The table below lists the band gaps of 13 crystals that contain hydrogen, calculated with HSE06@PBE in GPAW 26.7.0. All calculations use structures relaxed beforehand with r2SCAN+D3(BJ). From the formula alone follows the mean atomic mass, so this column is not a calculated result.

| crystal | mean atomic mass (u) | band gap (eV) |
|---|---|---|
| SrPbH4 (P4/nmm) | 49.81 | 1.270 |
| LiH3Se3C (Pna2_1) | 32.36 | 2.979 |
| TeH3CCl3 (P2_1/c) | 31.12 | 4.011 |
| CdH2O2 (P-3m1) | 29.28 | 3.308 |
| H2Se (P4_2nm) | 27.00 | 4.606 |
| ZnCdH4O4 (P2/m) | 24.58 | 3.696 |
| H2SeO3 (P1) | 21.50 | 6.022 |
| SnH4N2F2 (C2/m) | 20.97 | 4.585 |
| PHF2 (P2_12_12_1) | 17.49 | 4.224 |
| SiH (P-3m1) | 14.55 | 2.729 |
| H2SO3 (P1) | 13.68 | 6.968 |
| H2S (P4_2nm) | 11.36 | 5.752 |
| H2O (P4_2nm) | 6.00 | 7.664 |

Among these crystals, the largest band gap belongs to H2O, at 7.664 eV, and the smallest to SrPbH4, at 1.270 eV. Across the table, mean atomic mass and band gap tend to move in opposite directions: where the mean atomic mass is higher, the band gap is mostly smaller. One case against the tendency: H2Se, with a higher mean atomic mass than SiH (27.00 u against 14.55 u), has a band gap of 4.606 eV, which is larger than the 2.729 eV of SiH. The band gap falls steadily along H2O 7.664 eV, H2S 5.752 eV, H2Se 4.606 eV, where a single element is replaced by the next one down its group.